This table covers 6 crystals that contain sulfur. For each crystal it gives the band gap, effective hole mass and effective electron mass. The values come from calculations with LDA in SIESTA. The atomic positions and cells had already been relaxed with HSE06.

| crystal | band gap (eV) | hole mass (mₑ) | electron mass (mₑ) |
|---|---|---|---|
| CuSbS2 (Pnma) | 0.80 | 3.126 | 0.34 |
| Cu3AgSb4S8 (Pm) | 0.79 | 2.130 | 0.36 |
| Zn3TeS2 (Cmc2_1) | 1.74 | 0.431 | 0.13 |
| GaCuS2 (I-42d) | 1.03 | 0.389 | 0.15 |
| Zn6TeS5 (P31m) | 1.70 | 0.381 | 0.16 |
| ZnS (P6_3mc) | 2.03 | 0.380 | 0.16 |

The band gap ranges from 0.79 eV for Cu3AgSb4S8 to 2.03 eV for ZnS. As a rule, a larger effective hole mass goes with a smaller band gap in this table. Compare CuSbS2 with Cu3AgSb4S8. CuSbS2 has an effective hole mass of 3.126 mₑ, Cu3AgSb4S8 one of 2.130 mₑ. Still, CuSbS2 has a larger band gap, with 0.80 eV against 0.79 eV. Take the 3 crystals that contain zinc. Their band gaps average 1.82 eV. The remaining crystals average 0.87 eV.